**Calculated density and volume per atom of crystals that contain hafnium**

We look at the density and volume per atom of 9 crystals that contain hafnium. The numbers are calculated, not measured. The method is PBE, and the program is the unnamed code. The mean atomic mass is not a calculated result. It follows directly from the formula. One known trend applies. PBE usually overestimates volumes slightly, so it underestimates densities slightly.

```
crystal     structure  density (g/cm³)  volume per atom (Å³)  mean atomic mass (u)
Hf2SnSe6        P-31m             5.78                  30.3                 105.5
Hf2TaN3          P4mm            12.55                  12.8                  96.7
HfTeSe5          P3m1             5.83                  28.5                 100.1
HfC5             Immm             4.81                  13.7                  39.8
La2HfO2        P6/mmm             7.08                  22.9                  97.7
Hf3C2            C2/m            12.35                  15.0                 111.9
HfC         rock salt            12.57                  12.6                  95.3
MgHf2O2        I4/mmm             8.57                  16.0                  82.7
HfH       zinc blende            11.64                  12.8                  89.7
```

- Of all crystals in the table, HfC has the highest density, at 12.57 g/cm³. The lowest density belongs to HfC5, at 4.81 g/cm³.
- Look at the density and the volume per atom side by side. Where the density is higher, the volume per atom is mostly smaller.
- One exception is La2HfO2 against HfC5. La2HfO2 has the higher density (7.08 g/cm³ against 4.81 g/cm³). Yet its volume per atom is larger: 22.9 Å³ against 13.7 Å³.
- Density is mean atomic mass divided by volume per atom. La2HfO2 has the larger volume per atom. But its mean atomic mass is 97.7 u, compared with 39.8 u for HfC5. That heavier mass makes La2HfO2 the denser crystal.